Here are 13 crystals of space group Pm with their mean nearest-neighbour distance and Young's modulus. Every value was computed with PET-OMat-S, and the runs were done in UPET 0.3.1.

\begin{tabular}{lrr}
\hline
crystal & mean nearest-neighbour distance (Å) & Young's modulus (GPa) \\
\hline
Al4Ga4AsN7 & 1.9539 & 227 \\
Al4In4P3N5 & 2.0752 & 135 \\
Ni7PtSi3Ge & 2.3205 & 113 \\
Si7Ge & 2.3688 & 144 \\
TiNi6Ir2Si3 & 2.3764 & 181 \\
Si7Sn & 2.3903 & 123 \\
Si7Pb & 2.3967 & 112 \\
NiPt4Mo2Si5 & 2.4398 & 188 \\
CoNi5Cu2 & 2.4648 & 215 \\
Nb3Ir3Si2GeSn & 2.5008 & 96 \\
Zn2Cd2Hg2Se3S3 & 2.5163 & 49 \\
Ti2CoCu & 2.5489 & 69 \\
Al4GaIn3 & 2.8858 & 23 \\
\hline
\end{tabular}

The Young's modulus spans from 23 GPa for Al4GaIn3 up to 227 GPa for Al4Ga4AsN7. There is a general tendency for a larger mean nearest-neighbour distance to come with a lower Young's modulus, with some exceptions. Not every crystal fits, though. CoNi5Cu2 has a mean nearest-neighbour distance of 2.4648 Å against 2.3205 Å for Ni7PtSi3Ge, but its Young's modulus, at 215 GPa, is higher than the 113 GPa of Ni7PtSi3Ge. The mean nearest-neighbour distance hardly separates CoNi5Cu2 from Nb3Ir3Si2GeSn (2.4648 Å against 2.5008 Å), while the Young's modulus does, at 215 GPa and 96 GPa.